## Computed electron affinity, surface energy, minimum direct gap and mean nearest-neighbour distance for a set of films with (100) faces that contain selenium

For 7 films with (100) faces that contain selenium we collect here the electron affinity, surface energy, minimum direct gap and mean nearest-neighbour distance, obtained from calculations with HSE06 in the unnamed code.

```
crystal          crystal structure    film  electron affinity (eV)  surface energy (J/m²)  minimum direct gap (eV)  mean nearest-neighbour distance (Å)
Mg2ZnSe2S(100)              Cmc2_1  12.3 Å                    3.09                   0.48                      3.6                               2.4370
Sr5TeSe4(100)                 I4/m   9.9 Å                    1.94                   0.49                      3.2                               3.0333
SrAlGaSe4(100)              P4/nbm  15.3 Å                    3.70                   0.21                      3.1                               2.5166
Cd4HgTe4Se(100)               Imm2   4.5 Å                    3.32                   0.17                      2.5                               2.6960
Ag3PSe4(100)                Pmn2_1  15.7 Å                    3.98                   0.18                      1.9                               2.3674
Ba2HfSe4(100)               I4/mmm   7.7 Å                    3.08                   0.44                      1.8                               2.7771
ZnHgSe2(100)                Pna2_1  14.3 Å                    4.51                   0.21                      1.5                               2.4818
```

There is a general tendency for the electron affinity to be smaller where the surface energy is higher. One exception is ZnHgSe2(100): its surface energy of 0.21 J/m² is higher than that of Cd4HgTe4Se(100) (0.17 J/m²), but its electron affinity, 4.51 eV, is larger than the 3.32 eV of Cd4HgTe4Se(100).